### Minimum direct gaps, crystals that contain boron

Minimum direct gaps were calculated for 8 crystals that contain boron with rev-vdW-DF2 in Quantum ESPRESSO and are collected below. The mean atomic mass column comes from the formula, not from the calculations.

\begin{tabular}{lrrr}
\hline
crystal & structure & mean atomic mass (u) & minimum direct gap (eV) \\
\hline
ScB7N8 & Cmm2 & 14.54 & 2.31 \\
Al2B3PN4 & Cm & 17.34 & 1.22 \\
ScB2N3 & Fmm2 & 18.10 & 2.07 \\
AlB3P2N2 & P-6m2 & 18.67 & 0.67 \\
Al3B3AsN5 & Amm2 & 21.53 & 0.83 \\
AlB3P4 & Pmm2 & 22.91 & 0.97 \\
GaB3P2N2 & Cm & 24.01 & 0.46 \\
GaInBN3 & Cmcm & 39.56 & 0.69 \\
\hline
\end{tabular}

The largest minimum direct gap belongs to ScB7N8 (2.31 eV) and the smallest to GaB3P2N2 (0.46 eV). In most rows a larger minimum direct gap goes with a lower mean atomic mass. AlB3P4 vs AlB3P2N2: the minimum direct gap of AlB3P4 is larger (0.97 eV vs 0.67 eV), its mean atomic mass higher (22.91 u vs 18.67 u). Contrary to the trend. The 4 crystals that contain phosphorus average 0.83 eV in minimum direct gap. The others average 1.47 eV.